## Films with (001) faces: work function, density of states near the Fermi level, surface energy and mean nearest-neighbour distance

For 6 films with (001) faces, the table gives the work function, density of states near the Fermi level, surface energy and mean nearest-neighbour distance as calculated with optB88-vdW in SIESTA.

| crystal | crystal structure | film | work function (eV) | DOS within 0.2 eV of the Fermi level (states/eV per atom) | surface energy (J/m²) | mean nearest-neighbour distance (Å) |
|---|---|---|---|---|---|---|
| FeRu(001) | Fd-3m | 3.7 Å | 4.434 | 1.453 | 2.8 | 2.444 |
| NiSi(001) | Pnma | 11.2 Å | 4.518 | 0.404 | 2.1 | 2.299 |
| ScAg2(001) | I4/mmm | 4.5 Å | 4.137 | 0.831 | 1.4 | 2.950 |
| CdAg2(001) | Immm | 9.0 Å | 4.198 | 0.272 | 1.2 | 2.895 |
| IrTe2(001) | C2/m | 9.0 Å | 4.585 | 0.334 | 1.0 | 2.638 |
| Ag3Sn(001) | Pmmn | 15.8 Å | 4.321 | 0.300 | 0.8 | 2.953 |

Looking at the work function column, the largest value belongs to IrTe2(001) (4.585 eV) and the smallest to ScAg2(001) (4.137 eV). A larger work function mostly goes with a smaller mean nearest-neighbour distance in this table. Against this tendency, IrTe2(001) has a larger work function than FeRu(001) (4.585 eV against 4.434 eV) and still a larger mean nearest-neighbour distance (2.638 Å against 2.444 Å).